# Crystals of space group Pnma: calculated density, minimum direct gap, formation energy and volume per atom

Here I report calculated density, minimum direct gap, formation energy and volume per atom for 8 crystals of space group Pnma. All values come from PBEsol calculations carried out in SIESTA.

\begin{tabular}{lrrrr}
\hline
crystal & density (g/cm³) & minimum direct gap (eV) & formation energy (eV/atom) & volume per atom (Å³) \\
\hline
NaMgF3 & 3.02 & 6.7 & -3.36 & 11.463 \\
ZrO2 & 3.24 & 4.2 & -3.38 & 21.058 \\
BaO2 & 5.76 & 3.6 & -2.12 & 16.261 \\
MgH2 & 1.78 & 3.2 & -0.22 & 8.197 \\
Sr2WO5 & 6.75 & 2.8 & -2.94 & 13.504 \\
Ba2WO5 & 7.41 & 2.8 & -2.93 & 15.081 \\
WPb2O5 & 9.94 & 1.9 & -1.80 & 14.162 \\
ZnGeO3 & 6.50 & 1.7 & -1.55 & 9.507 \\
\hline
\end{tabular}

Of all entries, NaMgF3 has the largest minimum direct gap (6.7 eV) and ZnGeO3 the smallest (1.7 eV). I observe a tendency for the minimum direct gap to decrease as the density increases, with some exceptions.

An exception: ZrO2 has a higher density than MgH2 (3.24 g/cm³ against 1.78 g/cm³), yet its minimum direct gap of 4.2 eV is larger than the 3.2 eV of MgH2. I find another exception in Ba2WO5 and ZnGeO3. With 7.41 g/cm³ against 6.50 g/cm³, Ba2WO5 has the higher density, but its minimum direct gap is larger than that of ZnGeO3, at 2.8 eV compared with 1.7 eV. Averaged over the 3 crystals that contain tungsten, the minimum direct gap is 2.5 eV. The remaining crystals average 3.9 eV.